Please find below the degree of spin polarisation near the Fermi level, net spin moment per atom and density of states near the Fermi level of 10 crystals of space group P4/mmm that contain nickel, which I calculated with revPBE in SIESTA. For the structures themselves, I relied on an earlier relaxation with PBE. The column for mean atomic mass requires no calculation, since it follows from the formula.

```
crystal,mean atomic mass (u),degree of spin polarisation (%),net moment per atom (μB),DOS within 0.2 eV of the Fermi level (states/eV per atom)
Ba2MnNiO6,48.43,0.4,0.42,0.962
Ni3Pd,70.62,79.5,0.59,1.739
MnNi6Pd,64.19,56.5,0.93,1.281
AlFeNi2,50.05,52.7,0.86,0.778
MnCoNi6,58.25,67.1,1.15,1.116
Mn6Ni2CN,47.30,5.8,1.75,0.557
MnNi6Pt,75.27,56.0,0.94,1.387
MnFeNi6,57.87,43.2,1.25,0.679
Fe3Co2Ni,57.35,71.2,2.12,1.006
Fe2CoNi,57.33,73.6,2.04,1.177
```

In the table, Ni3Pd has the highest degree of spin polarisation near the Fermi level and Ba2MnNiO6 the lowest degree of spin polarisation near the Fermi level, with values of 79.5 % and 0.4 % respectively. There is a general tendency for the degree of spin polarisation near the Fermi level to be higher where the density of states near the Fermi level is higher.

An exception can be seen in MnNi6Pt, whose density of states near the Fermi level (1.387 states/eV per atom) is higher than that of Fe3Co2Ni (1.006 states/eV per atom), while its degree of spin polarisation near the Fermi level (56.0 %) is lower than that of Fe3Co2Ni (71.2 %). The tendency does not hold for Ba2MnNiO6 and MnFeNi6 either. Of these two, Ba2MnNiO6 has the higher density of states near the Fermi level (0.962 states/eV per atom versus 0.679 states/eV per atom), and yet its degree of spin polarisation near the Fermi level of 0.4 % is lower than that of MnFeNi6, which is 43.2 %. Taking separately the 6 crystals that contain manganese, I find a mean degree of spin polarisation near the Fermi level of 38.2 %, compared with 69.2 % for the other crystals.